**Crystals that contain silver: volume per atom, shear modulus and bulk modulus**

This entry covers 7 crystals that contain silver. Their volume per atom, shear modulus and bulk modulus come from HSE12s calculations run in the unnamed code.

```
crystal     structure  volume per atom (Å³)  shear modulus (GPa)  bulk modulus (GPa)
YAgS2         P-42_1m                21.949                33.15                  70
YScAg2S4         Cmm2                20.608                35.40                  73
ScAgS2        P-42_1m                19.435                35.15                  74
Al3NiAg2       P4/mmm                14.893                40.18                 103
Al2NiAg       Heusler                13.879                43.82                 135
Al4Co2AgRu     I4/mmm                12.650               112.16                 182
AlGaAg2O4        R-3m                11.378                56.41                 171
```

A larger volume per atom tends to come with a lower bulk modulus in this table. Al4Co2AgRu does not fit this tendency. Its volume per atom is larger than that of AlGaAg2O4 (12.650 Å³ against 11.378 Å³), yet its bulk modulus is higher (182 GPa against 171 GPa).